We list below the surface energy, electron affinity and minimum direct gap of 8 films that contain antimony. None of these numbers is measured: all come from PBE calculations run in VASP.

| crystal | crystal structure | film | surface energy (J/m²) | electron affinity (eV) | minimum direct gap (eV) |
|---|---|---|---|---|---|
| Al2GaSb2As(100) | Imm2 | 4.3 Å | 0.43 | 3.67 | 1.6 |
| Al4SbAs3(010) | Cm | 8.3 Å | 0.61 | 4.17 | 1.3 |
| CdSb(010) | Pbca | 8.4 Å | 0.30 | 3.85 | 0.8 |
| AlSb(110) | zinc blende | 17.6 Å | 0.55 | 4.11 | 1.3 |
| Al3In2SbAs4(11-20) | R3m | 6.4 Å | 0.54 | 4.68 | 0.5 |
| TlSbTe2(11-20) | R-3m | 4.5 Å | 0.14 | 3.49 | 1.3 |
| Al4InSb5(100) | Imm2 | 6.7 Å | 0.53 | 4.71 | 0.4 |
| Ga2SbP(11-20) | P3m1 | 4.1 Å | 0.32 | 3.77 | 1.6 |

If we compare two crystals, the one with the higher surface energy will in most cases also have the larger electron affinity. Al2GaSb2As(100) and CdSb(010) go against this. Although Al2GaSb2As(100) has the higher surface energy of the two (0.43 J/m² and 0.30 J/m²), its electron affinity of 3.67 eV is smaller than the 3.85 eV of CdSb(010). The surface energy ranges from 0.14 J/m² for TlSbTe2(11-20) up to 0.61 J/m² for Al4SbAs3(010). Of the crystals in the table, 5 contain aluminium. Their mean surface energy is 0.53 J/m², while that of the others is 0.25 J/m².